**Calculated minimum direct gap and volume per atom for a set of crystals that contain carbon**

For each of 8 crystals that contain carbon, we calculated the minimum direct gap and volume per atom with r2SCAN, using the unnamed code.

| crystal | structure | minimum direct gap (eV) | volume per atom (Å³) |
|---|---|---|---|
| Ca3HfAs2C | P-6m2 | 0.51 | 24.15 |
| TiSi2C3 | I-4m2 | 1.12 | 11.26 |
| ZrCdSeC | P3m1 | 1.35 | 22.88 |
| Si4GeC5 | I-4m2 | 1.94 | 10.64 |
| CaC2 | I4/mmm | 2.72 | 15.93 |
| MgBeC4 | Cmmm | 2.94 | 11.34 |
| ZnCN2 | I-42d | 4.26 | 13.05 |
| Y2CN2O2 | P-3m1 | 4.38 | 13.91 |

Across the table, the minimum direct gap does not follow the volume per atom in any obvious way. Compare TiSi2C3 (volume per atom 11.26 Å³, minimum direct gap 1.12 eV) with MgBeC4 (volume per atom 11.34 Å³, minimum direct gap 2.94 eV). The volume per atom nearly agrees, while the minimum direct gap does not. Calculations of this kind do not show whether all of these crystals can be made, and some of them exist only on paper.